### Results for potassium-doped crystals: change in volume per atom and substitution energy

Calculated change in volume per atom and substitution energy are given for 9 potassium-doped crystals. The calculations used SevenNet-l3i5 and were run in SevenNet 0.13.0.

```
crystal    crystal structure                                                              defect  change in volume (%)  substitution energy (eV)
RbF                rock salt                                           K-doped, cell of 32 atoms                 -1.02                      -0.1
RbFe2As2              I4/mmm                                           K-doped, cell of 25 atoms                 -0.73                       0.0
SrGa2                 P6/mmm                                           K-doped, cell of 24 atoms                  1.12                       1.3
Ca2Ge                 I4/mmm  K-doped, +1.5% biaxial strain in the (001) plane, cell of 24 atoms                  0.69                       1.3
Ba2TiNbO6             P4/mmm                                           K-doped, cell of 30 atoms                  0.04                       1.4
BaH2                fluorite                                           K-doped, cell of 48 atoms                  2.20                       1.7
CaSnO3      cubic perovskite                                           K-doped, cell of 40 atoms                  0.54                       2.7
Sr2HfTiO6               I4/m                                           K-doped, cell of 30 atoms                  0.80                       4.0
TiO2                I4_1/amd                                           K-doped, cell of 30 atoms                 10.59                      10.4
```

The substitution energy ranges from -0.1 eV for K-doped RbF to 10.4 eV for K-doped TiO2. There is a tendency for the change in volume per atom to be larger in crystals whose substitution energy is higher, with some exceptions. K-doped CaSnO3 and K-doped SrGa2 do not follow this tendency. K-doped CaSnO3 has the higher substitution energy (2.7 eV against 1.3 eV), but its change in volume per atom (0.54 %) is smaller than that of K-doped SrGa2 (1.12 %). A mean substitution energy of 5.3 eV is found for the 3 crystals that contain titanium, and one of 1.2 eV for the rest.

The defects carry no charge, and the atoms added or removed are exchanged with the pure elements.